Elastic constant C44 and Young's modulus computed for a set of crystals that contain mercury

We calculated the elastic constant C44 and Young's modulus of 8 crystals that contain mercury with r2SCAN+D3(BJ). The runs were done in GPAW. The table below collects the results. Unlike the other columns, the mean atomic mass comes from the formula.

```
crystal    structure  C44 (GPa)  Young's modulus (GPa)  mean atomic mass (u)
LiHg       CsCl type         33                     51                   104
LiMg2Hg      Heusler         57                     85                    64
HgTe     zinc blende         20                     37                   164
HgI           I4/mmm          7                     20                   164
HgCdTe2         P3m1         11                     36                   142
HgI2        P4_2/nmc          7                     15                   151
ZnHgSe2       P6_3mc         17                     52                   106
ZnHgS2        P6_3mc         20                     60                    83
```

Crystals with a higher Young's modulus tend to have a higher elastic constant C44. The trend is not strict. ZnHgSe2 and HgTe run against this trend. ZnHgSe2 has the higher Young's modulus (52 GPa against 37 GPa). Yet its elastic constant C44 is lower (17 GPa against 20 GPa).